Elastic constant C13 and elastic constant C12 computed for crystals of space group P4/mmm

Table 1 gives calculated values of elastic constant C13 and elastic constant C12 for 17 crystals of space group P4/mmm. The calculations used r2SCAN and were run in VASP. The mean atomic mass is included for reference. It is obtained from the formula rather than computed.

| crystal | C13 (GPa) | mean atomic mass (u) | C12 (GPa) |
|---|---|---|---|
| Cd3BN3 | 72 | 56 | 89 |
| AuPd2Sn | 142 | 132 | 127 |
| GaPd5P | 130 | 90 | 174 |
| Hf3Pd5 | 125 | 133 | 168 |
| CaMgH4 | 16 | 11 | 41 |
| NiPd2Sn | 135 | 98 | 144 |
| VIr | 225 | 122 | 142 |
| Zr3Pd5 | 114 | 101 | 159 |
| BaCaZr2O6 | 79 | 46 | 86 |
| CsGeI2Br | 10 | 108 | 6 |
| TaAl | 119 | 104 | 33 |
| SrCaS2 | 21 | 48 | 43 |
| InAgO | 52 | 80 | 79 |
| LaIn2Sn | 38 | 122 | 46 |
| HgPt | 143 | 198 | 115 |
| NiSi | 173 | 43 | 140 |
| Li6BiAs | 26 | 41 | -12 |

The data show a tendency for the elastic constant C13 and the elastic constant C12 to move together. A crystal with a higher elastic constant C13 mostly has a higher elastic constant C12. A counterexample is found in HgPt and Zr3Pd5. With 143 GPa against 114 GPa, HgPt has the higher elastic constant C13. With 115 GPa against 159 GPa, its elastic constant C12 is still lower than that of Zr3Pd5.